For 9 crystals of three elements, the table gives the shear modulus, bulk modulus and density. The values come from calculations with r2SCAN, carried out in VASP.

```
crystal          structure  shear modulus (GPa)  bulk modulus (GPa)  density (g/cm³)
Mg3GaAs              Pm-3m                19.86                  43            2.959
InAlSb2               P3m1                26.72                  49            4.960
Al2GaSb3              P3m1                32.83                  55            4.612
Sn3PbS4              Pm-3m                32.12                  59            5.726
Y3InP4               Pm-3m                53.63                  87            4.618
InNiSb        half-Heusler                37.31                  95            8.139
ScInN2              Pmn2_1                49.19                 143            5.174
Pt4Se3S              Pm-3m                39.08                 150           12.407
HfPbO3    cubic perovskite                97.17                 186           10.373
```

At 12.407 g/cm³, the density of Pt4Se3S is the highest in the table. At the other end stands Mg3GaAs, with 2.959 g/cm³. The bulk modulus and the density mostly rise together in this table. Compare Al2GaSb3 with InAlSb2. The bulk modulus is 55 GPa for Al2GaSb3 and 49 GPa for InAlSb2. The density, however, is 4.612 g/cm³ for Al2GaSb3 and 4.960 g/cm³ for InAlSb2, so it is lower for Al2GaSb3.